### Computed volume per atom and elastic constant C13 of selected crystals of space group R-3m

In the table, calculated values of the volume per atom and elastic constant C13 are given for 9 crystals of space group R-3m. The calculations were performed with VASP at the rev-vdW-DF2 level.

| crystal | volume per atom (Å³) | C13 (GPa) |
|---|---|---|
| Sb4Se3 | 28.234 | 29.4 |
| As4Se3 | 22.748 | 31.6 |
| CaCl2 | 27.305 | 13.1 |
| As | 21.943 | 29.1 |
| MgCl2 | 22.149 | 8.6 |
| SnTe2 | 31.483 | 31.7 |
| MgGa2Se4 | 24.476 | 12.5 |
| SnS2 | 23.033 | 11.2 |
| As3P | 20.868 | 32.3 |

For the crystals listed, the volume per atom does not follow the elastic constant C13 in any evident way. Although SnTe2 and As3P have almost equal elastic constants C13 (31.7 GPa and 32.3 GPa), a clear difference in the volume per atom is found, with 31.483 Å³ against 20.868 Å³.

The 3 crystals that contain arsenic have a mean volume per atom of 21.853 Å³, while the mean for the others is 26.113 Å³. Of all entries, SnTe2 has the largest volume per atom and As3P the smallest, with 31.483 Å³ and 20.868 Å³ respectively.